For this table we calculated the longitudinal speed of sound, lattice parameter a, shear modulus and Debye temperature of 6 crystals of space group Cmmm that contain tellurium, using SevenNet-0 as implemented in SevenNet.

\begin{tabular}{lrrrr}
\hline
crystal & longitudinal speed of sound (km/s) & a (Å) & shear modulus (GPa) & elastic Debye temperature (K) \\
\hline
Te2SO9 & 7.43 & 7.165 & 97.50 & 646 \\
Bi4TeSeO4 & 3.45 & 5.614 & 29.41 & 220 \\
Na2YTe2F & 3.66 & 8.310 & 15.90 & 218 \\
La4TeSO4 & 3.97 & 5.750 & 19.44 & 217 \\
Na2PrTe2F & 3.52 & 8.358 & 15.20 & 204 \\
CdSn2Pb3Te6 & 2.92 & 6.472 & 18.11 & 164 \\
\hline
\end{tabular}

Crystals with a larger lattice parameter a tend to have a lower shear modulus, though not in every case. The trend does not hold for Te2SO9 and La4TeSO4. Te2SO9 has a larger lattice parameter a than La4TeSO4 (7.165 Å and 5.750 Å). Its shear modulus of 97.50 GPa is still higher than the 19.44 GPa of La4TeSO4.

The 3 crystals that contain oxygen have a mean lattice parameter a of 6.176 Å. The others average 7.713 Å. Of all entries, Bi4TeSeO4 has the smallest lattice parameter a and Na2PrTe2F the largest, at 5.614 Å and 8.358 Å respectively.